### Crystals of three elements: mean nearest-neighbour distance and density from calculation

This table reports the mean nearest-neighbour distance and density of 16 crystals of three elements, calculated with PET-OMAD-S+D3(BJ) using UPET 0.3.1. As for the mean atomic mass, it is fixed by the formula and does not depend on the calculations.

| crystal | mean nearest-neighbour distance (Å) | density (g/cm³) | mean atomic mass (u) |
|---|---|---|---|
| AlB5N6 (P-6m2) | 1.5246 | 2.26 | 14 |
| Mg2CdCl6 (C2/m) | 2.4949 | 3.16 | 42 |
| HfSiO4 (F-43m) | 1.6731 | 3.28 | 45 |
| Li2CuCl3 (P-3m1) | 2.4743 | 3.33 | 31 |
| Al3In2P5 (Imm2) | 2.3762 | 3.56 | 47 |
| Mg2Al2Se5 (P-3m1) | 2.4405 | 4.17 | 55 |
| Sc3AlN4 (P4/mmm) | 2.1082 | 4.40 | 27 |
| TaVO5 (I4mm) | 1.7924 | 4.40 | 45 |
| Ba3AlAs3 (Cmce) | 2.8034 | 5.17 | 95 |
| NaCoO2 (R-3m) | 2.0088 | 5.22 | 28 |
| AlCuO2 (R-3m) | 1.8562 | 5.24 | 31 |
| MgZnO2 (R-3m) | 2.0963 | 5.42 | 30 |
| CuSbS2 (Pnma) | 2.2942 | 5.42 | 62 |
| ZnIn2Se4 (I-4) | 2.4805 | 5.77 | 87 |
| Ga2AsN (P-4m2) | 2.1143 | 5.92 | 57 |
| W2Te3Se (P3m1) | 2.6431 | 10.47 | 138 |

At the upper end of the range of mean nearest-neighbour distance lies Ba3AlAs3 with 2.8034 Å, and at the lower end AlB5N6 with 1.5246 Å. There is a general tendency for the mean atomic mass to be higher where the mean nearest-neighbour distance is larger. Compared with CuSbS2, Mg2CdCl6 has a larger mean nearest-neighbour distance (2.4949 Å vs. 2.2942 Å) and still a lower mean atomic mass (42 u vs. 62 u), contrary to the trend. The tendency is also broken by Sc3AlN4 and HfSiO4, since Sc3AlN4, despite its larger mean nearest-neighbour distance (2.1082 Å, compared with 1.6731 Å for HfSiO4), has a mean atomic mass of 27 u, which is lower than the 45 u of HfSiO4. Close agreement in mean nearest-neighbour distance between Li2CuCl3 (2.4743 Å) and ZnIn2Se4 (2.4805 Å) is not matched by their mean atomic mass, which is 31 u and 87 u.